# Calculated band gaps of crystals of space group Cm

The table below gives the band gaps of 11 crystals of space group Cm, as calculated with LDA in GPAW 26.7.0. The crystal structures had previously been relaxed with r2SCAN, and these calculations were made on the relaxed structures. The mean atomic mass is not a result of the calculations. It follows directly from the chemical formula.

| crystal | mean atomic mass (u) | band gap (eV) |
|---|---|---|
| Ge2Bi2Te3S2 | 112.24 | 0.557 |
| ZnHg3Se2S2 | 111.15 | 0.000 |
| ZnCdTe2 | 108.25 | 0.618 |
| Al3GaIn2Sb6 | 92.57 | 0.221 |
| Al2InSb2As | 81.20 | 0.377 |
| Sn4TeSe2S5 | 76.72 | 0.000 |
| ZnCd5SeS5 | 72.23 | 0.774 |
| Al4Co2Pt | 60.12 | 0.000 |
| Al3SbAs2 | 58.76 | 1.012 |
| ReW3O12 | 58.11 | 0.000 |
| Mg3ScAl3In2O12 | 29.54 | 3.020 |

The values of the mean atomic mass and those of the band gap vary independently of one another, as far as this table shows. Of the crystals listed, 3 contain indium. Their mean band gap is 1.206 eV, compared with 0.370 eV for the others.